## Overview of maximum atomic spin moments for crystals that contain cadmium

For 6 crystals that contain cadmium, the table lists maximum atomic spin moments. These are calculated values, obtained with revPBE in Quantum ESPRESSO 7.5. Bear in mind that the structures were relaxed with a different method, PBEsol, before these runs. Unlike the other values, the mean atomic mass does not depend on the calculations, only on the formula.

```
crystal,max. spin moment of an atom (μB),mean atomic mass (u)
MnCd4Se5 (R3m),4.198,89.94
HfCdCuSnO6 (R3),0.643,56.91
CdCuSn2O6 (R3),0.642,50.94
Cd2Re2O7 (Fd-3m),0.309,64.48
MnCd2O4 (I4/mmm),2.236,49.11
CdFeO2 (P4/mmm),2.669,50.06
```

Comparing maximum atomic spin moment with mean atomic mass across these crystals, I find no recognisable pattern. Compare CdCuSn2O6 and CdFeO2: nearly equal in mean atomic mass (50.94 u, 50.06 u), yet clearly apart in maximum atomic spin moment (0.642 μB, 2.669 μB).